The table lists 11 crystals of space group P4/mmm with their elastic constant C13, density, elastic constant C44 and elastic constant C33. All values were calculated with SevenNet-l3i5 in SevenNet 0.13.0.

```
crystal    C13 (GPa)  density (g/cm³)  C44 (GPa)  C33 (GPa)
TaNbN2           220           11.498        1.5        541
Al2CoIr          183           10.114      106.8        317
Ti2PtRh          170           10.464       48.8        272
FeCu3            153            8.559       72.0        247
Ga2Ru            105            7.796       39.6        241
V2ZnAl           149            5.711       90.3        202
Mn2CoPt          159           11.063      104.5        194
Ti2TaAl3         103            5.983       49.0        155
Sr6SiGeO2         21            4.167       21.4         74
Sr6GaBiO2         16            4.964       17.0         55
Sr5AlIn4          25            4.638       19.7         35
```

At the top of the range lies TaNbN2, with a density of 11.498 g/cm³. At the bottom lies Sr6SiGeO2, with 4.167 g/cm³. The density and the elastic constant C13 tend to rise together. Where the density is higher, the elastic constant C13 is mostly higher too.

Compare Mn2CoPt and Al2CoIr. The density of Mn2CoPt is higher, at 11.063 g/cm³ against 10.114 g/cm³. Yet its elastic constant C13 is lower: 159 GPa against 183 GPa. Of the crystals listed, 3 contain strontium. Their mean density is 4.590 g/cm³. The mean for the remainder is 8.899 g/cm³.